# Product of resistivity and mean free path, basal-plane phonon-limited resistivity at 300 K and lattice parameter c in a set of crystals of the NiAs type

The table lists 11 crystals of the NiAs type. For each, it gives the product of resistivity and mean free path, basal-plane phonon-limited resistivity at 300 K and lattice parameter c. All values were calculated with r2SCAN in the unnamed plane-wave code.

| crystal | resistivity × mean free path (×10⁻¹⁶ Ω m²) | basal-plane phonon-limited resistivity at 300 K (μΩ cm) | c (Å) |
|---|---|---|---|
| ZrS | 19.57 | 39 | 7.070 |
| VP | 15.39 | 36 | 6.187 |
| TiP | 11.64 | 35 | 5.932 |
| CoTe | 11.44 | 21 | 5.326 |
| AuSn | 10.96 | 11 | 5.594 |
| WP | 10.40 | 28 | 6.418 |
| PtSn | 10.19 | 6 | 5.469 |
| PdSn | 9.51 | 10 | 5.553 |
| NiSe | 9.40 | 39 | 5.256 |
| NiSn | 8.45 | 5 | 5.043 |
| ZnCu | 7.21 | 4 | 8.317 |

Among these crystals, ZrS has the largest product of resistivity and mean free path. ZnCu has the smallest one. The product of resistivity and mean free path tends to follow the basal-plane phonon-limited resistivity at 300 K. Crystals whose basal-plane phonon-limited resistivity at 300 K is higher mostly have a product of resistivity and mean free path that is larger.

Not every pair fits. NiSe has the higher basal-plane phonon-limited resistivity at 300 K, 39 μΩ cm compared with 21 μΩ cm for CoTe. Its product of resistivity and mean free path, 9.40 ×10⁻¹⁶ Ω m², is smaller than the 11.44 ×10⁻¹⁶ Ω m² of CoTe. One element moves down its group in NiSn 8.45 ×10⁻¹⁶ Ω m², PdSn 9.51 ×10⁻¹⁶ Ω m², PtSn 10.19 ×10⁻¹⁶ Ω m². Each step raises the product of resistivity and mean free path.